### Band gaps across crystals that contain bismuth

This table holds band gaps for 15 crystals that contain bismuth. The values come from LDA calculations in VASP. The structures were relaxed beforehand with PBE+D3(BJ). Mean atomic masses are taken from the formula and were not calculated.

| crystal | structure | mean atomic mass (u) | band gap (eV) |
|---|---|---|---|
| BiSbN2F2 | C2/c | 66.1 | 1.69 |
| VBiSe4 | P2/m | 96.0 | 0.00 |
| TaBiC2 | P3m1 | 103.5 | 0.00 |
| CaBiS2F | P4/nmm | 66.4 | 0.70 |
| NbBi2SbI2 | P-6m2 | 147.7 | 0.00 |
| Bi3SbTe4Se2 | Cm | 141.7 | 0.18 |
| Bi2TeSe2 | R-3m | 140.7 | 0.42 |
| Bi2O3 | Pccn | 93.2 | 2.15 |
| Bi2S3 | R-3m | 102.8 | 0.41 |
| BiSb3Te6 | Pm | 134.0 | 0.00 |
| Sc3BiTe5Se | Cm | 106.1 | 0.38 |
| CuBiAsCl | R3m | 95.7 | 0.54 |
| PdBi2 | I4/mmm | 174.8 | 0.00 |
| BiSe | wurtzite | 144.0 | 0.00 |
| InBi3Te3Se3 | R3m | 136.1 | 0.17 |

BiSbN2F2 and CaBiS2F have nearly the same mean atomic mass (66.1 u and 66.4 u) but clearly different band gap: 1.69 eV against 0.70 eV. Crystals with a higher mean atomic mass mostly have a smaller band gap. Compare Bi2TeSe2 and VBiSe4: the mean atomic mass is 140.7 u against 96.0 u, the band gap 0.42 eV against 0.00 eV, so Bi2TeSe2 combines a higher mean atomic mass with a band gap that is larger.